Calculated Young's modulus, formation energy and Debye temperature for crystals that contain oxygen

Below you find the Young's modulus, formation energy and Debye temperature of 10 crystals that contain oxygen. None of these values were measured. They were calculated with r2SCAN in VASP 6.6.1.

\begin{tabular}{lrrrr}
\hline
crystal & structure & Young's modulus (GPa) & formation energy (eV/atom) & elastic Debye temperature (K) \\
\hline
Ca6Si2SO & C2/m & 64 & -1.3566 & 372.0 \\
MgCd3O4 & Pm-3m & 164 & -1.6007 & 426.2 \\
SrO & rock salt & 149 & -3.0127 & 443.8 \\
NbInO4 & P2/c & 183 & -2.5571 & 483.0 \\
Ti2N2O & I4/mmm & 128 & -2.2132 & 522.8 \\
SrZrO3 & P4/mbm & 244 & -3.6284 & 585.6 \\
GeO2 & C2/m & 255 & -1.8160 & 636.2 \\
BaSiO3 & cubic perovskite & 337 & -2.7656 & 683.9 \\
Mg3ZnO4 & P4/mmm & 292 & -2.6707 & 806.1 \\
TiAl2O5 & Cmcm & 271 & -3.3491 & 817.7 \\
\hline
\end{tabular}

Let us start with the Young's modulus. BaSiO3 has the highest Young's modulus in the table, at 337 GPa. Ca6Si2SO has the lowest, at 64 GPa. There is a tendency in the table. Crystals with a higher Debye temperature generally show a higher Young's modulus. It holds for most crystals, but not necessarily for all. Be careful with this trend. For Ti2N2O, the Debye temperature is 522.8 K and the Young's modulus is 128 GPa. For MgCd3O4, the Debye temperature is 426.2 K and the Young's modulus is 164 GPa. Here the higher Debye temperature comes with a Young's modulus that is lower. TiAl2O5 and BaSiO3 give a further exception. Look first at the Debye temperature. TiAl2O5 has 817.7 K, and BaSiO3 has 683.9 K. Now look at the Young's modulus. TiAl2O5 has 271 GPa, and BaSiO3 has 337 GPa. So the Young's modulus of TiAl2O5 is lower, even though its Debye temperature is higher.